Listed are 14 crystals that contain potassium together with their transverse speed of sound, shear modulus and density. The numbers come from calculations with PET-OMat-S, run in UPET 0.3.1. The mean atomic mass column is derived from the formula and is not a computed property.

```
crystal                   transverse speed of sound (km/s)  shear modulus (GPa)  density (g/cm³)  mean atomic mass (u)
KMgSb (P4/nmm)                                        2.11                13.97             3.14                    62
KBaV2O6 (Fm-3m)                                       4.56               106.78             5.14                    37
K4BeAsP (R3m)                                         2.06                 8.07             1.90                    39
K2PbBi3 (R-3m)                                        1.02                 7.16             6.84                   152
K3Co2Cl7 (I4/mmm)                                     2.07                11.26             2.62                    40
KSbSO2 (P4mm)                                         2.84                30.76             3.83                    45
KEuCu5Pd5 (Cmm2)                                      2.27                42.40             8.26                    87
K2NaAlP2 (Ibam)                                       2.87                16.76             2.04                    32
KNbCdWO6 (F-43m)                                      3.20                67.68             6.61                    52
KH (rock salt)                                        2.69                10.41             1.44                    20
K4SeS (R-3m)                                          1.99                 7.93             2.01                    45
KNdMgHg (F-43m)                                       1.45                11.38             5.43                   102
KTaO3 (cubic perovskite)                              4.21               120.93             6.82                    54
K5NaMnCl8 (Immm)                                      2.12                 8.80             1.95                    37
```

The shear modulus spans a range from 7.16 GPa for K2PbBi3 up to 120.93 GPa for KTaO3, which mark the lowest and highest values in the set. Looking down the table, you will see that a higher shear modulus mostly comes with a higher transverse speed of sound, although not in every case. The trend does not hold for KH compared with KMgSb. Although KH has the higher transverse speed of sound, 2.69 km/s against 2.11 km/s, its shear modulus of 10.41 GPa is lower than the 13.97 GPa of KMgSb.